We calculated the density of states near the Fermi level and degree of spin polarisation near the Fermi level of 11 crystals that contain iron. The method was PBEsol, and the runs were done in FLEUR. All structures had already been relaxed with PBE. The values here were calculated on those structures.

\begin{tabular}{lrrr}
\hline
crystal & structure & DOS within 0.2 eV of the Fermi level (states/eV per atom) & degree of spin polarisation (\%) \\
\hline
Ba2FeMoO6 & Fm-3m & 0.2 & 100.0 \\
TiFeNi3Pt3 & P-4m2 & 0.5 & 62.6 \\
MnFeCo2 & P4/mmm & 0.6 & 63.2 \\
Fe3CoPt4 & C2/m & 0.7 & 40.0 \\
Fe2CoAg & Pmmm & 0.8 & 58.1 \\
FeB & Pnma & 0.8 & 72.2 \\
MnFePt2 & Pmmm & 0.9 & 38.2 \\
Fe5NiPt2 & Cmmm & 0.9 & 50.5 \\
Fe3NiN & Pm-3m & 1.0 & 58.5 \\
ScFeGe & P-62m & 1.1 & 49.6 \\
La2FeMoPb2 & P-4m2 & 1.4 & 23.7 \\
\hline
\end{tabular}

Now compare the density of states near the Fermi level with the degree of spin polarisation near the Fermi level. Crystals whose density of states near the Fermi level is higher mostly have a lower degree of spin polarisation near the Fermi level. This is a tendency, not a strict rule. Fe3NiN and Fe3CoPt4 break the pattern. The density of states near the Fermi level of Fe3NiN is higher: 1.0 states/eV per atom against 0.7 states/eV per atom. But its degree of spin polarisation near the Fermi level is higher: 58.5 % against 40.0 %. In the table, Ba2FeMoO6 has the highest degree of spin polarisation near the Fermi level. That value is 100.0 %. At the other end sits La2FeMoPb2, with 23.7 %. Calculations like these do not tell us whether all of these crystals can be made. Some of them exist only on paper.